# Computed band gap, ionisation energy and electron affinity across films with (110) faces

For this screening we calculated the band gap, ionisation energy and electron affinity of 9 films with (110) faces using HSE06 as implemented in VASP, and the results are collected in the table. The geometries used here come from an earlier relaxation with PBEsol.

| crystal | crystal structure | film | band gap (eV) | ionisation energy (eV) | electron affinity (eV) |
|---|---|---|---|---|---|
| KF(110) | – | 11 Å, K at the surface | 6.22 | 7.1 | 0.89 |
| LiH(110) | rock salt | 9.9 Å | 3.95 | 4.9 | 0.98 |
| YbH2(110) | Pnma | 8.9 Å | 3.94 | 5.5 | 1.52 |
| CaTe(110) | rock salt | 6.7 Å | 1.68 | 4.3 | 2.67 |
| InCuSe2(110) | I-42d | 8.2 Å | 1.58 | 5.7 | 4.09 |
| Sc2AlGaN4(110) | P4/mmm | 10.8 Å | 1.53 | 4.4 | 2.86 |
| CaH2(110) | fluorite | 22.8 Å | 1.29 | 3.1 | 1.84 |
| AlSb(110) | – | 13 Å, Sb at the surface | 1.23 | 5.3 | 4.02 |
| HgS(110) | zinc blende | 14.6 Å | 1.14 | 6.0 | 4.89 |

There is a general tendency for a larger electron affinity to come with a smaller band gap, with some exceptions. An exception to this trend shows up with InCuSe2(110) and CaH2(110). Although InCuSe2(110) has the larger electron affinity of the two (4.09 eV against 1.84 eV), its band gap is larger, at 1.58 eV against 1.29 eV. Among these crystals, KF(110) has the largest band gap, at 6.22 eV, while HgS(110) has the smallest band gap, at 1.14 eV.